Bulk modulus and band gap of crystals that contain oxygen

For 9 crystals that contain oxygen I calculated the bulk modulus and band gap with PBEsol, using the unnamed plane-wave code. The results are in the table below.

| crystal | structure | bulk modulus (GPa) | band gap (eV) |
|---|---|---|---|
| LaAlO3 | cubic perovskite | 208 | 3.39 |
| BaScO2F | P4/mmm | 128 | 3.13 |
| SrSnO3 | Pm-3m | 157 | 1.38 |
| HgO | P3_221 | 32 | 1.44 |
| LiNbO3 | R-3c | 152 | 2.56 |
| LaNbO4 | I4_1/a | 115 | 4.20 |
| K2O | antifluorite | 31 | 1.87 |
| CeO2 | P4_2/mnm | 133 | 2.12 |
| YOF | P4/nmm | 135 | 5.03 |

Bulk modulus does not follow band gap in any obvious way in these data. Band gap ranges from 1.38 eV for SrSnO3 up to 5.03 eV for YOF. I expect the PBEsol band gaps to be on the small side, since PBEsol usually gives smaller gaps than measurement.